**Calculated elastic constant C11 and shear modulus for crystals that contain aluminium**

The table below lists the elastic constant C11 and shear modulus of 8 crystals that contain aluminium, all calculated with PET-OMat-S in UPET.

| crystal | structure | C11 (GPa) | shear modulus (GPa) |
|---|---|---|---|
| Al2Sn | P6_222 | 70 | 7 |
| AlIn2Sb3 | P3m1 | 68 | 19 |
| AlIn4As2P3 | R3m | 102 | 30 |
| Al3SbAs2 | I-4m2 | 113 | 34 |
| Al4CoNiIr2 | P4/mmm | 211 | 55 |
| Ti3Al2Mo3 | R32 | 229 | 62 |
| Sr2VAlO6 | P4/mmm | 280 | 103 |
| La3Al2FeO9 | P4/mmm | 286 | 114 |

Crystals with a higher elastic constant C11 tend to have a higher shear modulus as well. The tendency does not hold everywhere. Compared with AlIn2Sb3, Al2Sn has a higher elastic constant C11 (70 GPa against 68 GPa) but a lower shear modulus (7 GPa against 19 GPa). The shear modulus ranges from 7 GPa for Al2Sn up to 114 GPa for La3Al2FeO9.